**A comparison of distance to the site's neighbours and change in volume per atom across point defects in crystals that contain cobalt**

For 7 point defects in crystals that contain cobalt, the distance to the site's neighbours and change in volume per atom were calculated with PBEsol, using VASP 6.6.1, and the results are collected in the following table.

| crystal | crystal structure | defect | mean distance to neighbours (Å) | change in volume (%) |
|---|---|---|---|---|
| Al10CoMo | R-3 | 10% Zn | 2.73 | -1.32 |
| Fe5Co3 | Im-3m | Mn-doped, cell of 32 atoms | 2.42 | -0.17 |
| Co4SiGe3 | R3 | 12.5% Fe, −1% biaxial strain in the (0001) plane | 2.58 | 0.11 |
| Co2NiSi6 | P-3m1 | 12.5% Fe | 2.29 | 0.16 |
| TiBeCo2 | Heusler | 12.5% W | 2.39 | 0.69 |
| Al4Co2CuIr | R-3m | Ag-doped, cell of 32 atoms | 2.59 | 1.41 |
| CoSb3 | Im-3 | Pd-doped, cell of 32 atoms | 2.62 | 2.11 |

The change in volume per atom ranges from -1.32 % for Al10CoMo with 10% Zn to 2.11 % for Pd-doped CoSb3. No clear relation between the change in volume per atom and the distance to the site's neighbours is evident in this table.